**Computed minimum direct gaps across crystals of three elements**

This section collects minimum direct gaps for 10 crystals of three elements. The values are results of PBEsol calculations carried out with FLEUR MaX-R8.1. Only the mean atomic mass is not a calculated quantity here. It is fixed by the formula.

```
crystal      structure  minimum direct gap (eV)  mean atomic mass (u)
Sc3InN4          Pm-3m                     0.65                    38
SrCu2Se2        I4/mmm                     0.81                    75
MgZn2O3          I-4m2                     1.40                    34
Na3InF6          Fm-3m                     4.86                    30
Cs2PbO3           Cmcm                     1.60                    87
LiCdP     half-Heusler                     0.64                    50
CsCdBr3       P6_3/mmc                     2.85                    97
Sc3Al2N5          Immm                     1.03                    26
AuSbO2            P3m1                     1.40                    88
ScAgO2            R-3m                     2.68                    46
```

No clear connection between the minimum direct gap and the mean atomic mass can be seen in these data. At the upper end of the minimum direct gap column stands Na3InF6 with 4.86 eV. At the lower end stands LiCdP with 0.64 eV.